**Computed maximum gap near the Fermi level and maximum atomic spin moment for a set of point defects in crystals that contain zirconium**

The table below lists the maximum gap near the Fermi level and maximum atomic spin moment of 6 point defects in crystals that contain zirconium. All values were calculated with rSCAN in VASP. Structural relaxation was done in advance with PBE, and these calculations start from the relaxed structures.

| crystal | crystal structure | defect | max. gap near the Fermi level (eV) | max. spin moment of an atom (μB) |
|---|---|---|---|---|
| ZrHfGe2O8 | I-4 | Ga-doped, cell of 24 atoms | 4.46 | 0.110 |
| ZrHf3O8 | Pmm2 | Hf vacancy (site 1 of 2), cell of 23 atoms | 2.97 | 0.868 |
| Zr3HfO8 | Pmm2 | Sb-doped, cell of 24 atoms | 2.10 | 0.249 |
| Zr3Hf2O10 | I4/mmm | 10% N | 2.41 | 0.467 |
| ZrO2 | P4_2/nmc | Bi-doped, cell of 24 atoms | 3.30 | 0.131 |
| Zr4Co4BiSb3 | P-43m | Zr-on-Co antisite, cell of 24 atoms | 0.29 | 1.251 |

In most cases, a larger maximum atomic spin moment goes together with a smaller maximum gap near the Fermi level. One exception: the Hf vacancy in ZrHf3O8 has a larger maximum atomic spin moment than Sb-doped Zr3HfO8 (0.868 μB against 0.249 μB), while the maximum gap near the Fermi level of the Hf vacancy in ZrHf3O8 is larger (2.97 eV against 2.10 eV). At the upper end of the maximum gap near the Fermi level values is Ga-doped ZrHfGe2O8, with 4.46 eV. At the lower end is the Zr-on-Co antisite in Zr4Co4BiSb3, with 0.29 eV.